Computed bulk modulus, volume per atom and shear modulus for crystals that contain gallium

For 10 crystals that contain gallium, bulk modulus, volume per atom and shear modulus were calculated with PET-MAD-S 1.6+D3(BJ), using UPET. The results are tabulated below.

| crystal | structure | bulk modulus (GPa) | volume per atom (Å³) | shear modulus (GPa) |
|---|---|---|---|---|
| Al2Ga2InN5 | Cm | 190 | 11.61 | 105 |
| Al3GaIn2N6 | P31c | 188 | 12.08 | 95 |
| GaBP2 | R3m | 115 | 15.51 | 83 |
| GaB5PN5 | Cm | 79 | 12.03 | 55 |
| GaP | zinc blende | 81 | 19.92 | 50 |
| AlGa6InAs4P4 | P1 | 72 | 21.84 | 42 |
| AlGa3In2P6 | C2 | 76 | 21.66 | 42 |
| Al2GaIn2P5 | R3m | 75 | 22.17 | 39 |
| GaIn3Te4 | Pm | 26 | 33.88 | 15 |
| Ga6Te4SeS | Cm | 21 | 28.61 | 13 |

The table shows volume per atom falling as shear modulus rises. Crystals with a higher shear modulus mostly have a smaller volume per atom. Al3GaIn2N6 and GaB5PN5 go against this tendency. Al3GaIn2N6 has the higher shear modulus (95 GPa against 55 GPa), yet its volume per atom is larger: 12.08 Å³ against 12.03 Å³. Mean volume per atom: 11.91 Å³ for the 3 crystals that contain nitrogen, 23.37 Å³ for the rest.